# Table of band gap and lattice parameter a for crystals with the cubic perovskite structure

The table lists the band gap and lattice parameter a of 10 crystals with the cubic perovskite structure. All values come from calculations with vdW-DF-C09 in SIESTA.

| crystal | band gap (eV) | a (Å) |
|---|---|---|
| CsPbCl3 | 1.9 | 5.614 |
| KCdCl3 | 1.8 | 5.170 |
| SrIrO3 | 0.0 | 3.946 |
| BaSnO3 | 0.3 | 4.152 |
| LaGaO3 | 3.3 | 3.885 |
| RbNbO3 | 1.4 | 4.031 |
| KNbO3 | 1.4 | 3.994 |
| NaTaO3 | 2.2 | 3.952 |
| SrZrO3 | 3.2 | 4.139 |
| NaNbO3 | 1.5 | 3.957 |

At 3.3 eV, the band gap of LaGaO3 is the largest in the table. The smallest band gap belongs to SrIrO3, with 0.0 eV. Knowing the band gap of a crystal here says little about its lattice parameter a.